This entry covers 7 crystals that contain zinc. Their minimum direct gaps were calculated with sX-LDA, using VASP 6.6.1. The geometries used here come from an earlier relaxation with r2SCAN. Mean atomic masses are taken from the formulas.

| crystal | structure | mean atomic mass (u) | minimum direct gap (eV) |
|---|---|---|---|
| Zn3CdS4 | Pmm2 | 54.6 | 2.55 |
| Zn3CdO4 | Pmm2 | 46.6 | 1.96 |
| Zn3CdSe4 | Pmm2 | 78.1 | 1.89 |
| Zn3TeSeS | Imm2 | 72.5 | 1.85 |
| LaZnPO | R-3m | 62.8 | 1.74 |
| Zn3CdTe4 | Pmm2 | 102.4 | 1.70 |
| Zn2Cd2Te3Se | P3m1 | 102.2 | 0.82 |

The minimum direct gap is largest for Zn3CdS4, with 2.55 eV. It is smallest for Zn2Cd2Te3Se, with 0.82 eV. Where the mean atomic mass is higher, the minimum direct gap is mostly smaller. Zn3CdSe4 and LaZnPO do not fit the tendency. The mean atomic mass is 78.1 u for Zn3CdSe4 and 62.8 u for LaZnPO. The minimum direct gap is 1.89 eV for Zn3CdSe4 and 1.74 eV for LaZnPO, so the minimum direct gap of Zn3CdSe4 is larger. In the series Zn3CdO4 1.96 eV, Zn3CdS4 2.55 eV, Zn3CdSe4 1.89 eV, Zn3CdTe4 1.70 eV, one element moves down its group of the periodic table. The minimum direct gap does not change in one direction throughout.